This table covers 14 point defects in crystals that contain cadmium. It shows the maximum gap near the Fermi level, distance to the site's neighbours and change in volume per atom of each. The values were computed with PBEsol, using CP2K.

| crystal | crystal structure | defect | max. gap near the Fermi level (eV) | mean distance to neighbours (Å) | change in volume (%) |
|---|---|---|---|---|---|
| Al2CdS4 | I-4 | 25% Si | 2.1 | 2.1534 | 1.948 |
| ZnCdTe2 | P-4m2 | Hg-doped, cell of 32 atoms | 0.6 | 2.8267 | 0.075 |
| CdHg4Te5 | I-4m2 | Bi-doped, cell of 30 atoms | 0.2 | 3.0722 | 2.554 |
| Cd4Te3Se | P-43m | Bi-doped, cell of 32 atoms | 0.2 | 2.8460 | 1.497 |
| CdS | wurtzite | Ca-doped, cell of 36 atoms | 1.1 | 2.6832 | 1.105 |
| Y2CdP2Br2 | R3m | 25% Se | 0.2 | 2.8439 | −2.435 |
| Cd2SnO4 | Imma | Sb-doped, cell of 28 atoms | 0.6 | 2.2249 | 2.276 |
| CdTe | wurtzite | 12.5% Ge | 0.3 | 2.6495 | −2.642 |
| ZnCdSeS | R3m | Al-doped, cell of 32 atoms | 0.3 | 2.3618 | 1.501 |
| Sc2CdS4 | spinel | Cu-doped, cell of 28 atoms | 0.6 | 2.3324 | −2.919 |
| CdGeP2 | I-42d | Te-doped, cell of 40 atoms | 0.5 | 2.7618 | 1.135 |
| Zn2CdSe3 | P3m1 | In-doped, cell of 24 atoms | 0.5 | 2.6701 | 1.446 |
| CdAg2SnSe2S2 | Fmm2 | Br-doped, cell of 32 atoms | 0.4 | 2.8779 | 2.215 |
| CdHgPI | Pmm2 | 12.5% Al | 0.8 | 2.3504 | −0.274 |

The largest distance to the site's neighbours belongs to Bi-doped CdHg4Te5, with 3.0722 Å. The smallest belongs to Al2CdS4 with 25% Si, with 2.1534 Å. The distance to the site's neighbours mostly falls as the maximum gap near the Fermi level grows. A few crystals may break this pattern. An exception: Hg-doped ZnCdTe2 has a maximum gap near the Fermi level of 0.6 eV, above the 0.3 eV of Al-doped ZnCdSeS. Its distance to the site's neighbours, 2.8267 Å, is larger than the 2.3618 Å of Al-doped ZnCdSeS. Ca-doped CdS and Sb-doped Cd2SnO4 are also an exception. Ca-doped CdS has the larger maximum gap near the Fermi level, with 1.1 eV against 0.6 eV. Yet its distance to the site's neighbours is larger, with 2.6832 Å against 2.2249 Å. Among the crystals here, 4 contain tellurium. For these, the distance to the site's neighbours averages 2.8486 Å. For all others it averages 2.5260 Å.